The net spin moment per atom and mean nearest-neighbour distance shown here were calculated for 16 films that contain oxygen with VASP 6.6.1 at the PBEsol level.

```
crystal           crystal structure                     film  net moment per atom (μB)  mean nearest-neighbour distance (Å)
Gd2BiO2(101)                 I4/mmm                   11.2 Å                      2.79                                2.414
Mn2CdO3(001)                      –   7 Å, Mn at the surface                      1.67                                2.199
MnWO4(001)                     P2/c                    5.0 Å                      0.83                                1.821
MnAsO3(11-20)                   R3m                   10.9 Å                      0.80                                1.853
Fe2O3(0001)                    R-3c                    8.8 Å                      0.80                                1.839
Zn2FeO3(110)                      –   9 Å, Fe at the surface                      0.67                                2.069
CrO2(001)                         –    7 Å, O at the surface                      0.67                                1.776
La2FeS2O2(010)                 C2/m                    7.8 Å                      0.57                                2.194
Cs2NiO2(110)                 I4/mmm                    9.2 Å                      0.40                                2.203
Ce2O3(0001)                   P-3m1                   17.8 Å                      0.40                                2.356
Ce2BiO2(101)                 I4/mmm                    7.6 Å                      0.23                                2.425
TiRuO4(010)                    Cmmm                    9.9 Å                      0.18                                1.900
Sr2VO4(001)                       –  13 Å, Sr at the surface                      0.11                                2.101
CuSnO2(100)                    I4mm                    7.7 Å                      0.07                                2.001
Ti3Nb3S2O10(100)                  –   10 Å, S at the surface                      0.07                                2.005
Ti3O5(001)                     Cmcm                    5.0 Å                      0.00                                1.853
```

Across these crystals, the net spin moment per atom varies without a clear dependence on the mean nearest-neighbour distance. Similar mean nearest-neighbour distance does not mean similar net spin moment per atom: Gd2BiO2(101) and Ce2BiO2(101) have mean nearest-neighbour distances of 2.414 Å and 2.425 Å, yet net spin moments per atom of 2.79 μB and 0.23 μB. At 2.79 μB, the net spin moment per atom of Gd2BiO2(101) is the largest in the table. At 0.00 μB, that of Ti3O5(001) is the smallest.